The table lists the effective electron mass, lattice parameter a and minimum direct gap of 14 crystals of space group P3m1 that contain sulfur, which we calculate with LDA in GPAW.

| crystal | electron mass (mₑ) | a (Å) | minimum direct gap (eV) |
|---|---|---|---|
| ZrHfSn2S8 | 0.55 | 3.5991 | 1.4 |
| WMoTeS3 | 0.54 | 3.2005 | 1.3 |
| PtSnS4 | 0.53 | 3.5758 | 1.3 |
| Al4SeS3 | 0.49 | 3.5636 | 2.2 |
| W3MoSe7S | 0.46 | 3.2309 | 1.3 |
| W2Se3S | 0.44 | 3.2152 | 1.4 |
| Sn3SeS5 | 0.33 | 3.6552 | 1.2 |
| Mg6Te2SeS3 | 0.22 | 4.1819 | 1.3 |
| Mg8Te2Se3S3 | 0.22 | 4.1697 | 1.3 |
| CaZn3S4 | 0.19 | 3.8291 | 1.9 |
| MgZn2SeS2 | 0.16 | 3.8693 | 1.8 |
| Ga3InSeS3 | 0.15 | 3.6577 | 1.1 |
| Zn5HgS6 | 0.15 | 3.7828 | 0.9 |
| Ga2In2Se3S | 0.10 | 3.7955 | 0.6 |

The largest value of the effective electron mass belongs to ZrHfSn2S8 (0.55 mₑ) and the smallest to Ga2In2Se3S (0.10 mₑ). The effective electron mass and the lattice parameter a tend to run in opposite directions: where the effective electron mass is larger, the lattice parameter a is usually smaller. A case that does not fit is the comparison of ZrHfSn2S8 (effective electron mass 0.55 mₑ, lattice parameter a 3.5991 Å) with W2Se3S (effective electron mass 0.44 mₑ, lattice parameter a 3.2152 Å), where the larger effective electron mass is accompanied by a larger lattice parameter a. Averaging over the 3 crystals that contain zinc, we obtain an effective electron mass of 0.17 mₑ. The remaining crystals average 0.37 mₑ.